This table covers 10 films with (010) faces. Listed are surface energy and mean nearest-neighbour distance, calculated at the MACE-MPA-0 level with MACE.

```
crystal          crystal structure    film  surface energy (J/m²)  mean nearest-neighbour distance (Å)
ZrIr2MoSi2(010)             Pmc2_1  21.7 Å                    2.4                                2.474
Ta4V(010)                     Fmmm   9.2 Å                    2.2                                2.741
Ta2AsP(010)                   Imm2   6.8 Å                    2.1                                2.518
TiSi(010)                     Pnma   3.6 Å                    1.8                                2.521
ZnGeN2(010)                 Pna2_1  12.8 Å                    1.6                                1.895
MgZn2O3(010)                  Imm2  14.5 Å                    0.9                                1.965
TiTaO4(010)                   Cmmm   3.4 Å                    0.9                                1.979
ZrHfO4(010)                   Pmmn   3.6 Å                    0.8                                2.001
FeTeS(010)                  Pmn2_1   9.6 Å                    0.7                                2.311
GaBSO2(010)                   Ima2   9.0 Å                    0.3                                1.660
```

Surface energy is highest for ZrIr2MoSi2(010) (2.4 J/m²) and lowest for GaBSO2(010) (0.3 J/m²). Crystals with a larger mean nearest-neighbour distance mostly have a higher surface energy as well.

FeTeS(010) and ZnGeN2(010) do not fit this pattern. Mean nearest-neighbour distance is larger for FeTeS(010) (2.311 Å against 1.895 Å), while its surface energy is lower (0.7 J/m² against 1.6 J/m²). The same deviation appears for TiSi(010) and ZrIr2MoSi2(010). With 2.521 Å against 2.474 Å, the mean nearest-neighbour distance of TiSi(010) is larger. Its surface energy, 1.8 J/m², is nevertheless lower than that of ZrIr2MoSi2(010), 2.4 J/m². Mean surface energy is 0.7 J/m² for the 4 crystals that contain oxygen and 1.8 J/m² for the rest.